The density of states near the Fermi level and work function reported here for 12 films with (001) faces are calculated values. They were obtained with VASP 6.6.1, using PBEsol.

| crystal | crystal structure | film | DOS within 0.2 eV of the Fermi level (states/eV per atom) | work function (eV) |
|---|---|---|---|---|
| Pd(001) | fcc | 7.7 Å | 2.09 | 5.2 |
| FeCo2(001) | Cmcm | 4.1 Å | 1.16 | 5.1 |
| LaSi(001) | Pnma | 6.0 Å | 0.85 | 3.0 |
| Ba2BiSb2(001) | Immm | 5.0 Å | 0.73 | 1.7 |
| MnFeCoO3(001) | – | 13 Å, Mn at the surface | 0.54 | 3.4 |
| YSe(001) | rock salt | 11.4 Å | 0.52 | 2.9 |
| IrWO4(001) | P2_1/c | 7.8 Å | 0.45 | 4.9 |
| WSiGe(001) | C2/m | 12.1 Å | 0.43 | 4.9 |
| TiNbSi4(001) | C2/m | 21.5 Å | 0.41 | 4.5 |
| W2MoSi6(001) | Fmmm | 13.6 Å | 0.41 | 4.4 |
| SrVPbO4(001) | – | 13 Å, Pb at the surface | 0.39 | 2.8 |
| CoNi2Si6(001) | Immm | 22.7 Å | 0.17 | 4.9 |

No clear relation between the work function and the density of states near the Fermi level is apparent in this table.